### Calculated density, volume per atom and formation energy of crystals of space group C2/m that contain chlorine

This table gathers calculated values of density, volume per atom and formation energy for 10 crystals of space group C2/m that contain chlorine. The calculations used PET-OMat-S+D3(BJ) and were run in UPET. We list the mean atomic mass for reference. It follows from the formula.

```
crystal      density (g/cm³)  volume per atom (Å³)  formation energy (eV/atom)  mean atomic mass (u)
Ti2Cd2P3Cl3              4.2                20.463                      -0.703                 51.98
MgZnCl4                  3.0                21.589                      -1.746                 38.58
Mg2ZnCl6                 2.8                21.782                      -1.882                 36.30
AlAgCl4                  3.4                22.447                      -1.369                 46.11
CaMg2Cl6                 2.3                23.875                      -2.315                 33.49
CuSbCl4                  3.7                24.513                      -0.846                 54.52
CdHgCl4                  4.9                25.700                      -1.084                 75.80
AuBiCl4                  5.2                29.151                      -0.812                 91.29
RbAuCl3                  4.4                29.276                      -1.253                 77.76
Bi4AsTe4Cl               7.7                31.395                      -0.261                145.67
```

The density ranges from 2.3 g/cm³ for CaMg2Cl6 to 7.7 g/cm³ for Bi4AsTe4Cl. As a general tendency, the density is higher in crystals whose mean atomic mass is higher. Compare CuSbCl4 and Ti2Cd2P3Cl3: the mean atomic mass is higher for CuSbCl4 (54.52 u against 51.98 u), while the density of CuSbCl4 is lower (3.7 g/cm³ against 4.2 g/cm³). What makes CuSbCl4 less dense than Ti2Cd2P3Cl3, even with heavier atoms, is the volume per atom, 24.513 Å³ compared with 20.463 Å³. The mean density comes to 2.7 g/cm³ across the 3 crystals that contain magnesium, and to 4.8 g/cm³ across the others.